**Worked example: electron affinity, ionisation energy and band gap of films with (001) faces**

The electron affinity, ionisation energy and band gap of 7 films with (001) faces were calculated with AM05 in SIESTA 5.4.2, and the results are collected in the following table. Before these calculations, the structures were relaxed with PBE, a different method.

```
crystal       crystal structure              film  electron affinity (eV)  ionisation energy (eV)  band gap (eV)
Si2Ge(001)                 C2/c  16.2 Å, H-capped                   3.624                    4.26            0.6
Si(001)                    Cmcm  12.8 Å, H-capped                   3.778                    4.30            0.5
K2SnTe3(001)               Cmce             8.8 Å                   3.750                    5.13            1.4
TiO2(001)                  Pnma            13.6 Å                   3.802                    6.19            2.4
Al4GeO8(001)               C2/m            15.2 Å                   4.866                    6.62            1.8
Zr3HfO8(001)               Immm            10.4 Å                   4.209                    6.79            2.6
LuNbO4(001)                P2/c            10.5 Å                   4.014                    7.15            3.1
```

- The band gap ranges from 0.5 eV for Si(001) up to 3.1 eV for LuNbO4(001).
- There is a general tendency for the band gap to be larger in crystals whose ionisation energy is higher, even if not every pair follows it.
- A case that runs against it is Si(001), whose ionisation energy of 4.30 eV exceeds the 4.26 eV of Si2Ge(001), while its band gap of 0.5 eV is smaller than the value for Si2Ge(001), 0.6 eV.
- For the 4 crystals that contain oxygen, the band gap averages 2.5 eV, whereas the remaining crystals have a mean of 0.8 eV.